Crystals of space group R-3m: maximum zone-centre phonon frequency without LO shift and minimum direct gap

Here we turn to 16 crystals of space group R-3m. Their maximum zone-centre phonon frequency without LO shift and minimum direct gap, as calculated with rVV10 in the unnamed plane-wave code, are listed in the table that follows.

```
crystal,"max. phonon at Γ, no LO shift (cm⁻¹)",minimum direct gap (eV)
Bi2Te2S,183.24,0.15
GeSnSb4Te8,156.26,0.19
Bi2Te3,132.85,0.23
PbAs2Te2O2,326.47,0.54
Sc2SnTe4,224.68,0.76
MgAl2Se4,449.53,0.85
Sc2Te2Se,252.00,0.95
Sc2PbTe4,223.47,0.96
Sc2GeTe4,231.66,1.05
ZrS2,331.66,1.42
CdI2,141.42,2.06
PbBr2,122.69,2.27
La2SeCl2F2,312.68,2.48
CdCl2,222.30,3.20
BaI2,109.79,3.36
ZnCl2,248.05,3.87
```

Setting the minimum direct gap beside the maximum zone-centre phonon frequency without LO shift, we see no recognizable trend in the values of this table. The minimum direct gap ranges from 0.15 eV for Bi2Te2S up to 3.87 eV for ZnCl2.